# Band gaps of crystals that contain rubidium

For 7 crystals that contain rubidium I ran HSE03 calculations in VASP to get the band gaps. The values are in the table. The structures are not relaxed at this level. I took them from a PBEsol relaxation done beforehand. The mean atomic mass is not a result of the calculations. It follows from the formula.

```json
[
  {"crystal": "RbMgF3", "structure": "cubic perovskite", "band gap (eV)": 9.3, "mean atomic mass (u)": 33},
  {"crystal": "RbNaTiO3", "structure": "C2/c", "band gap (eV)": 5.0, "mean atomic mass (u)": 34},
  {"crystal": "RbH", "structure": "rock salt", "band gap (eV)": 3.6, "mean atomic mass (u)": 43},
  {"crystal": "RbO", "structure": "Immm", "band gap (eV)": 3.2, "mean atomic mass (u)": 51},
  {"crystal": "Rb2KBiF6", "structure": "Fm-3m", "band gap (eV)": 5.9, "mean atomic mass (u)": 53},
  {"crystal": "CsRbPdCl6", "structure": "F-43m", "band gap (eV)": 2.2, "mean atomic mass (u)": 60},
  {"crystal": "CsRbZrI6", "structure": "F-43m", "band gap (eV)": 2.4, "mean atomic mass (u)": 119}
]
```

The mean atomic mass and the band gap tend to move in opposite directions in this table, although a few rows break the pattern. Rb2KBiF6 and RbH do not fit the trend: mean atomic mass 53 u against 43 u, yet band gap 5.9 eV against 3.6 eV, so the band gap of Rb2KBiF6 is larger. The band gap runs from 2.2 eV for CsRbPdCl6 up to 9.3 eV for RbMgF3. Not all of these crystals are known to be makeable. Calculations like these cannot settle that, and some exist only on paper.